Calculated electron affinity, ionisation energy and minimum direct gap for films with (11-20) faces that contain selenium

Below are 9 films with (11-20) faces that contain selenium. For each one, the table gives electron affinity, ionisation energy and minimum direct gap. The values come from HSE03 calculations in VASP. Geometry: relaxed with PBE before the calculations shown here.

| crystal | crystal structure | film | electron affinity (eV) | ionisation energy (eV) | minimum direct gap (eV) |
|---|---|---|---|---|---|
| BeSe(11-20) | wurtzite | 7.3 Å | 2.8 | 6.7 | 3.9 |
| CdHgTeSe(11-20) | – | 9 Å, Te at the surface | 4.1 | 5.8 | 1.7 |
| Be3Se2S(11-20) | – | 11 Å, S at the surface | 2.7 | 6.5 | 3.8 |
| CdHgSeS(11-20) | – | 9 Å, S at the surface | 4.4 | 6.2 | 1.7 |
| SnPbSeS(11-20) | R3m | 4.3 Å | 3.2 | 5.0 | 1.9 |
| Pb2SeS(11-20) | R-3m | 8.6 Å | 3.3 | 5.1 | 1.8 |
| HgCdSe2(11-20) | – | 9 Å, Se at the surface | 4.5 | 6.1 | 1.6 |
| TlBiSe2(11-20) | R-3m | 10.8 Å | 4.3 | 4.6 | 0.6 |
| Hg2SeS(11-20) | P3m1 | 8.7 Å | 4.6 | 6.1 | 1.4 |

The largest minimum direct gap in the table belongs to BeSe(11-20). The smallest belongs to TlBiSe2(11-20). There is a tendency here. A larger minimum direct gap mostly means a smaller electron affinity. Compare HgCdSe2(11-20) with TlBiSe2(11-20). HgCdSe2(11-20) has the larger minimum direct gap: 1.6 eV against 0.6 eV. Its electron affinity is larger, though: 4.5 eV against 4.3 eV.